**Crystals of space group Amm2 that contain nitrogen, shear modulus, formation energy and mean nearest-neighbour distance**

Calculated shear modulus, formation energy and mean nearest-neighbour distance for 8 crystals of space group Amm2 that contain nitrogen (PET-OMAD-S, UPET 0.3.1). Mean atomic mass comes straight from the formula, not from the calculations.

```
crystal,shear modulus (GPa),formation energy (eV/atom),mean nearest-neighbour distance (Å),mean atomic mass (u)
NbW2CN2,183.73,-0.5239,2.17,83
HfTaNb4N6,162.01,-1.4201,2.18,68
VW2CN2,190.44,-0.5315,2.13,76
Al4P3N,48.37,-0.5947,2.14,27
Ti2NbCN2,159.43,-1.4560,2.12,38
TaW2CN2,188.92,-0.5225,2.18,98
Ca4InAuN2,25.97,-0.7927,2.47,63
Nb5MoN6,170.14,-1.1792,2.18,54
```

Range of shear modulus: from 25.97 GPa for Ca4InAuN2 up to 190.44 GPa for VW2CN2. The mean atomic mass broadly follows the shear modulus: a higher shear modulus usually comes with a higher mean atomic mass. The trend fails for Ti2NbCN2 and Ca4InAuN2. Although the shear modulus of Ti2NbCN2 is higher (159.43 GPa, against 25.97 GPa), its mean atomic mass is lower, at 38 u against 63 u. For the 4 entries that contain carbon, the mean shear modulus comes to 180.63 GPa, against 101.62 GPa for the others. HfTaNb4N6 and Ti2NbCN2 have nearly the same shear modulus (162.01 GPa and 159.43 GPa) but clearly different mean atomic masses (68 u and 38 u).